Calculated elastic constant C11, Young's modulus, elastic constant C12 and elastic constant C44 of crystals that contain tantalum

We calculate the elastic constant C11, Young's modulus, elastic constant C12 and elastic constant C44 of 19 crystals that contain tantalum with MACE-MPA-0, using MACE, and collect the results in the table below.

| crystal | structure | C11 (GPa) | Young's modulus (GPa) | C12 (GPa) | C44 (GPa) |
|---|---|---|---|---|---|
| Rb2KTa2NbO9 | P3m1 | 200.89 | 93.7 | 66.3 | 31 |
| TaAl2Ni | I-4m2 | 204.67 | 132.8 | 182.2 | 56 |
| TaCo4W | F-43m | 357.46 | 240.4 | 187.3 | 93 |
| Sr2ScTaO6 | P4/mmm | 318.43 | 222.0 | 81.0 | 70 |
| CaTa2O6 | P4_2/mnm | 241.29 | 209.3 | 142.7 | 55 |
| TiTaNb2N4 | R-3m | 464.13 | 299.7 | 209.1 | 151 |
| Ta5Mo3 | P4/mmm | 417.08 | 196.8 | 167.1 | 50 |
| Na2Li2TaNb3O12 | R3 | 168.37 | 122.2 | 48.8 | 38 |
| TaV3C4 | P-6m2 | 258.77 | 152.5 | 232.1 | 97 |
| Zr2Ta2PC2N | P4/mmm | 374.12 | 323.5 | 214.4 | 89 |
| TaCo3Ru3Mo | P4mm | 352.73 | 304.3 | 184.7 | 151 |
| K2TaSbO6 | Fm-3m | 328.75 | 267.5 | 62.5 | 98 |
| TaCo2Rh | P4/mmm | 410.62 | 341.8 | 216.2 | 166 |
| Ta3W3C4 | P3m1 | 499.29 | 296.6 | 217.1 | 82 |
| Ta4InTe4Se4 | F-43m | 72.50 | 46.0 | 43.8 | 19 |
| TaMnFe4 | P-6m2 | 266.44 | 209.8 | 101.3 | 74 |
| TaMo3N4 | P-3m1 | 658.75 | 491.0 | 293.7 | 168 |
| TiTaCu2Ag | I4mm | 159.32 | 105.1 | 96.9 | 69 |
| TaAl2Ni | Heusler | 168.37 | 63.0 | 142.5 | 31 |

The Young's modulus is highest for TaMo3N4, at 491.0 GPa, and lowest for Ta4InTe4Se4, at 46.0 GPa. In general, a higher Young's modulus goes with a higher elastic constant C44 in this table.

The tendency breaks for Sr2ScTaO6 and TaV3C4. With 222.0 GPa against 152.5 GPa, the Young's modulus of Sr2ScTaO6 is higher, yet its elastic constant C44 (70 GPa) is lower than that of TaV3C4 (97 GPa). Ta5Mo3 likewise departs from the pattern when you set it beside TiTaCu2Ag. Its Young's modulus is higher (196.8 GPa versus 105.1 GPa), but its elastic constant C44 is lower, with 50 GPa against 69 GPa. The Young's modulus is 299.7 GPa for TiTaNb2N4 and 296.6 GPa for Ta3W3C4, almost equal. The elastic constant C44, however, is 151 GPa for TiTaNb2N4 and 82 GPa for Ta3W3C4. Split the table into the 3 crystals that contain nitrogen and the rest. The mean Young's modulus is 371.4 GPa in the first group and 187.7 GPa in the second.